**Table of crystals that contain nitrogen with estimated Vickers hardness, density, volume per atom and Poisson's ratio**

The following table holds estimated Vickers hardness, density, volume per atom and Poisson's ratio of 14 crystals that contain nitrogen, as computed with PET-OMAD-S+D3(BJ) in UPET 0.3.1.

| crystal | estimated Vickers hardness (GPa) | density (g/cm³) | volume per atom (Å³) | Poisson's ratio |
|---|---|---|---|---|
| Al5GaP4N2 (Cm) | 7.8 | 3.051 | 16.173 | 0.29 |
| Al3AsPN (P3m1) | 5.6 | 3.251 | 17.098 | 0.33 |
| AlN (wurtzite) | 17.9 | 3.311 | 10.278 | 0.25 |
| Al3GaB2N6 (Cm) | 21.3 | 4.020 | 8.823 | 0.25 |
| B4AsN3 (P-43m) | 32.4 | 4.380 | 7.591 | 0.19 |
| AlGa2As2N (I-4m2) | 6.4 | 5.106 | 17.901 | 0.30 |
| B4As3N (P-43m) | 20.2 | 5.212 | 11.232 | 0.20 |
| Ga3AlN4 (P3m1) | 15.6 | 5.531 | 10.965 | 0.27 |
| AlGa5N6 (Cm) | 15.6 | 5.763 | 11.036 | 0.27 |
| AlGaInN3 (P3m1) | 12.1 | 5.765 | 12.173 | 0.30 |
| AlGaInN3 (P2_1) | 13.0 | 5.834 | 12.027 | 0.29 |
| AlIn3N4 (Pmm2) | 9.1 | 6.417 | 13.826 | 0.33 |
| Ga5In3N8 (P3m1) | 10.9 | 6.598 | 12.663 | 0.31 |
| InN (zinc blende) | 7.7 | 7.018 | 15.240 | 0.34 |

The Poisson's ratio is highest for InN (0.34) and lowest for B4AsN3 (0.19). We see a general tendency for a higher estimated Vickers hardness to go with a lower Poisson's ratio.

AlIn3N4 and AlGa2As2N do not fit the tendency. With the higher estimated Vickers hardness (9.1 GPa against 6.4 GPa), AlIn3N4 still has the higher Poisson's ratio (0.33 against 0.30). Averaged over the 3 crystals that contain boron, the Poisson's ratio is 0.21, against 0.30 for the rest. Some of these crystals exist only on paper, and calculations like these do not show which of them can be made.